Calculated formation energy and volume per atom of crystals of four elements

For 15 crystals of four elements, we worked out the formation energy and volume per atom. The method was PBEsol, and the program was VASP 6.6.1. The table shows the values. Unlike the other columns, the mean atomic mass is not calculated. It is taken from the formula.

| crystal | structure | formation energy (eV/atom) | volume per atom (Å³) | mean atomic mass (u) |
|---|---|---|---|---|
| ZrNb2MoO8 | Pmm2 | -2.52 | 10.2 | 41.75 |
| AlCo3SnS2 | R-3m | -0.50 | 14.1 | 55.23 |
| La2ScGaO6 | Fm-3m | -3.12 | 12.3 | 48.85 |
| Na2Ga2Te3Se | Fmm2 | -0.62 | 26.5 | 80.90 |
| Pb8TeSe3S4 | Pm | -0.51 | 27.6 | 134.40 |
| ScInAu2F6 | Fm-3m | -1.91 | 14.6 | 66.77 |
| CaTi2PbO6 | R3m | -2.81 | 11.9 | 43.90 |
| Ag2HgSnS4 | Ama2 | -0.23 | 24.0 | 82.91 |
| Li2AlGa2As | P3m1 | -0.26 | 17.6 | 42.54 |
| FeCo2PtB4 | Pm | -0.33 | 8.3 | 51.50 |
| Li2CuAgF4 | P-3m1 | -1.90 | 10.0 | 32.66 |
| Ti3V2MoN6 | Pmm2 | -1.43 | 9.1 | 35.46 |
| HfTaV2Ge2 | P4mm | -0.56 | 15.4 | 101.10 |
| In2BSb2P | I-4m2 | 0.21 | 25.5 | 85.82 |
| Sc2TaNbRu4 | P4/mmm | -0.55 | 15.5 | 96.01 |

- Pb8TeSe3S4 has the largest volume per atom in the table, at 27.6 Å³. FeCo2PtB4 has the smallest volume per atom, at 8.3 Å³.
- There is a trend in the table. Crystals with a higher mean atomic mass tend to have a larger volume per atom.
- AlCo3SnS2 and Li2AlGa2As go against this trend. The mean atomic mass of AlCo3SnS2 is higher (55.23 u against 42.54 u). But its volume per atom is smaller (14.1 Å³ against 17.6 Å³).
- HfTaV2Ge2 and Na2Ga2Te3Se do not follow the trend either. The volume per atom of HfTaV2Ge2 (15.4 Å³) is smaller than the volume per atom of Na2Ga2Te3Se (26.5 Å³). This is even though the mean atomic mass of HfTaV2Ge2 (101.10 u) is higher than that of Na2Ga2Te3Se (80.90 u).
- We split the table into two groups. The 3 crystals that contain sulfur have a mean volume per atom of 21.9 Å³. The others average 14.7 Å³.

Calculations of this kind do not tell us if each crystal can be made. Some of these crystals are only known on paper.